## A table of band gap and effective hole mass for crystals that contain lithium

We used CP2K with PBE+D3(BJ) to calculate the band gap and effective hole mass of 11 crystals that contain lithium, and the table summarizes what came out. Before the calculations, the structures were relaxed with a different method, PBEsol. The column of mean atomic masses is derived from the formulas, not from the calculations.

```
crystal,mean atomic mass (u),band gap (eV),hole mass (mₑ)
Li4HCl3 (Pm-3m),16.9,5.15,1.53
CaLiSiHO4 (P2_1),17.5,5.04,1.61
CaLiGeHO4 (P2_1),23.1,4.02,1.78
Li2SeO4 (Cmcm),22.4,3.54,2.36
Li2GePbS4 (I-4),52.7,1.14,0.95
RbLiSe2 (P6_3/mmc),62.6,0.91,0.90
RbNaLi2Se4 (P-3m1),54.8,0.55,0.88
Li2Mg2PN (R3m),17.9,0.50,0.33
Li3Sb (P6_3/mmc),35.6,0.44,0.43
Li5AsO (F-43m),17.9,0.42,0.20
NaLiSe2 (P6_3/mmc),47.0,0.33,0.65
```

Across the table, the effective hole mass ranges from 0.20 mₑ for Li5AsO to 2.36 mₑ for Li2SeO4. On the whole, crystals with a larger band gap also tend to have a larger effective hole mass, although the trend is not without exceptions. Li4HCl3 and Li2SeO4 go against this tendency: with a band gap of 5.15 eV, Li4HCl3 exceeds Li2SeO4 (3.54 eV) in this respect, yet its effective hole mass, 1.53 mₑ, is smaller than that of Li2SeO4, 2.36 mₑ. The comparison of Li2Mg2PN and NaLiSe2 does not fit the tendency either, since Li2Mg2PN has the larger band gap, 0.50 eV against 0.33 eV, while its effective hole mass is smaller, 0.33 mₑ against 0.65 mₑ for NaLiSe2. The 3 crystals that contain hydrogen have a mean effective hole mass of 1.64 mₑ, compared with 0.84 mₑ for the others.